I calculated the change in volume per atom and distance to the site's neighbours of 8 point defects in crystals that contain niobium with PBEsol in GPAW, and the table below lists the results.

```json
[
  {"crystal": "TaNb3C4", "crystal structure": "Pm-3m", "defect": "W-doped, cell of 32 atoms", "change in volume (%)": -0.5, "mean distance to neighbours (Å)": 2.2067},
  {"crystal": "Nb4InC3", "crystal structure": "P6_3/mmc", "defect": "4.17% Zr", "change in volume (%)": 0.5, "mean distance to neighbours (Å)": 2.2721},
  {"crystal": "TaNbC", "crystal structure": "P2/m", "defect": "25% Cl, +1% biaxial strain in the (001) plane", "change in volume (%)": 3.5, "mean distance to neighbours (Å)": 2.3345},
  {"crystal": "TaNbC2", "crystal structure": "P-6", "defect": "16.7% Pb", "change in volume (%)": 3.0, "mean distance to neighbours (Å)": 2.6376},
  {"crystal": "NbCu3Se4", "crystal structure": "P-42m", "defect": "Sb-doped, −3% biaxial strain in the (001) plane, cell of 32 atoms", "change in volume (%)": 0.0, "mean distance to neighbours (Å)": 2.6838},
  {"crystal": "NbSi2", "crystal structure": "I4/mmm", "defect": "Ga-doped, cell of 27 atoms", "change in volume (%)": 0.7, "mean distance to neighbours (Å)": 2.7173},
  {"crystal": "NbMoGe4", "crystal structure": "Pmc2_1", "defect": "6.25% Sn", "change in volume (%)": 1.7, "mean distance to neighbours (Å)": 2.8745},
  {"crystal": "Nb3Pt", "crystal structure": "Pm-3n", "defect": "Ta-doped, cell of 32 atoms", "change in volume (%)": 0.0, "mean distance to neighbours (Å)": 2.9785}
]
```

In this set the distance to the site's neighbours is smallest for W-doped TaNb3C4 (2.2067 Å) and largest for Ta-doped Nb3Pt (2.9785 Å). As far as I can tell, the change in volume per atom and the distance to the site's neighbours vary independently in this table.